The table below lists substitution energy and density of states near the Fermi level for 11 nitrogen-doped crystals, all calculated with r2SCAN in VASP.

| crystal | crystal structure | defect | substitution energy (eV) | DOS within 0.4 eV of the Fermi level (states/eV per atom) |
|---|---|---|---|---|
| Ge7Pb | Pmm2 | N-doped, cell of 32 atoms | 1.6 | 0.12 |
| ScS | rock salt | N-doped, cell of 32 atoms | 0.5 | 0.51 |
| Ti2AlC | P6_3/mmc | N-doped, cell of 32 atoms | -2.1 | 0.37 |
| Si2GeSnC2 | P3m1 | N-doped, cell of 36 atoms | -0.1 | 0.16 |
| NbSiC2 | P6_3mc | N-doped, cell of 32 atoms | -1.0 | 0.42 |
| Si2GeC | P3m1 | N-doped, cell of 32 atoms | 0.0 | 0.15 |
| CaIrO3 | Cmcm | N-doped, cell of 30 atoms | 3.0 | 0.30 |
| Cu3AsS4 | I-42m | N-doped, cell of 32 atoms | 1.9 | 0.33 |
| Si7C | C2/m | N-doped, cell of 32 atoms | -0.8 | 0.11 |
| Ba2NaTa3O9 | P-3m1 | N-doped, cell of 30 atoms | 2.4 | 0.18 |
| TaWO4 | P-42_1m | N-doped, cell of 24 atoms | 2.9 | 0.34 |

Density of states near the Fermi level and substitution energy look unrelated in this set, at least as far as we can tell from the table. The 3 crystals that contain germanium have a mean density of states near the Fermi level of 0.14 states/eV per atom. For the others the mean is 0.32 states/eV per atom. The defects are neutral, and their energies are for atoms exchanged with the pure elements.